This table collects our PET-MAD-S 1.6 results for the mean nearest-neighbour distance and surface energy of 12 films that contain gallium. We run all calculations in UPET 0.3.1.

| crystal | crystal structure | film | mean nearest-neighbour distance (Å) | surface energy (J/m²) |
|---|---|---|---|---|
| GaBi(110) | zinc blende | 4.6 Å | 2.72 | 0.3 |
| GaSb(100) | I-4m2 | 8.2 Å | 2.79 | 0.5 |
| GaIn2As3(100) | I-4m2 | 8.3 Å | 2.54 | 0.6 |
| Ga3Sb2As(11-20) | P3m1 | 6.4 Å | 2.54 | 0.6 |
| Ga3SbAs2(11-20) | P3m1 | 6.3 Å | 2.47 | 0.6 |
| Ga2In2As3P(010) | Cm | 6.2 Å | 2.46 | 0.6 |
| Ga4InP5(010) | Cm | 7.8 Å | 2.35 | 0.8 |
| BaZnGaPt(11-20) | R3m | 8.8 Å | 2.69 | 0.8 |
| GaP(110) | zinc blende | 7.8 Å | 2.33 | 0.9 |
| LiGaPd2(110) | Heusler | 4.2 Å | 2.59 | 1.1 |
| Ga2O3(110) | C2/m | 6.0 Å | 1.83 | 1.3 |
| ScGaN2(11-20) | P3m1 | 10.1 Å | 1.95 | 1.5 |

The surface energy is highest for ScGaN2(11-20), at 1.5 J/m², and lowest for GaBi(110), at 0.3 J/m². The surface energy tends to fall as the mean nearest-neighbour distance rises: where the mean nearest-neighbour distance is larger, the surface energy is mostly lower. The tendency does not hold for LiGaPd2(110) and Ga2In2As3P(010). Although LiGaPd2(110) has the larger mean nearest-neighbour distance of the two, 2.59 Å against 2.46 Å, its surface energy of 1.1 J/m² is higher than the 0.6 J/m² of Ga2In2As3P(010).